Calculated values of lattice parameter a and density for 7 crystals of space group P-3m1 that contain bismuth follow. Method: PBE, program: SIESTA.

| crystal | a (Å) | density (g/cm³) |
|---|---|---|
| Bi2O3 | 3.9124 | 9.576 |
| Ag3Bi2SbSe6 | 4.2296 | 7.422 |
| Ga2InBiO6 | 3.5044 | 7.045 |
| Mg2CdBi2 | 4.7654 | 6.427 |
| Mg3Bi2 | 4.7387 | 5.601 |
| SrMg2Bi2 | 4.8716 | 5.584 |
| CaMg2Bi2 | 4.8098 | 5.427 |

The lattice parameter a and the density tend to move in opposite directions across the table. Compare Bi2O3 with Ga2InBiO6: lattice parameter a 3.9124 Å and 3.5044 Å, density 9.576 g/cm³ and 7.045 g/cm³. Here the larger lattice parameter a comes with the higher density. The density ranges from 5.427 g/cm³ for CaMg2Bi2 to 9.576 g/cm³ for Bi2O3.

As is usual for PBE, the volumes are likely slightly too large and the densities slightly too low.